For 15 crystals of space group P3m1, the formation energy and volume per atom were calculated with PET-MAD-S 1.6 in UPET and are given in the table. The mean atomic mass is not a calculated result. It follows from the formula.

\begin{tabular}{lrrr}
\hline
crystal & formation energy (eV/atom) & volume per atom (Å³) & mean atomic mass (u) \\
\hline
AlB2N3 & -1.114 & 7.4 & 15.1 \\
YScBN3 & -0.704 & 10.5 & 31.1 \\
Al2GaInN4 & -0.942 & 11.9 & 36.8 \\
Al3Ga2In3N8 & -0.733 & 12.5 & 42.3 \\
Ga5In3N8 & -0.394 & 12.9 & 50.3 \\
ZrSiC2 & -0.140 & 13.3 & 35.8 \\
TaWC2 & 0.129 & 13.4 & 97.2 \\
GeSnC2 & 0.622 & 14.0 & 53.8 \\
AgGaS2 & -0.508 & 18.9 & 60.4 \\
GeSnC & 1.518 & 21.0 & 67.8 \\
Si2Ge5Sn & 0.058 & 23.6 & 67.3 \\
Mg4Se3S & -1.519 & 25.4 & 45.8 \\
MgCd3SeS3 & -1.008 & 25.5 & 67.1 \\
Cd3TeSe2 & -0.686 & 30.9 & 103.8 \\
HgPbTeS & -0.236 & 35.1 & 141.9 \\
\hline
\end{tabular}

Volume per atom ranges from 7.4 Å³ for AlB2N3 to 35.1 Å³ for HgPbTeS. On the whole, sorting by volume per atom also sorts by mean atomic mass, with some departures. Mg4Se3S goes against this: its volume per atom is larger than that of TaWC2 (25.4 Å³ against 13.4 Å³), yet its mean atomic mass is lower (45.8 u against 97.2 u). ZrSiC2 and TaWC2 have nearly the same volume per atom (13.3 Å³ and 13.4 Å³) but clearly different mean atomic mass (35.8 u and 97.2 u). Averaged over the 5 crystals that contain nitrogen, the volume per atom is 11.0 Å³. For the remaining crystals it is 22.1 Å³.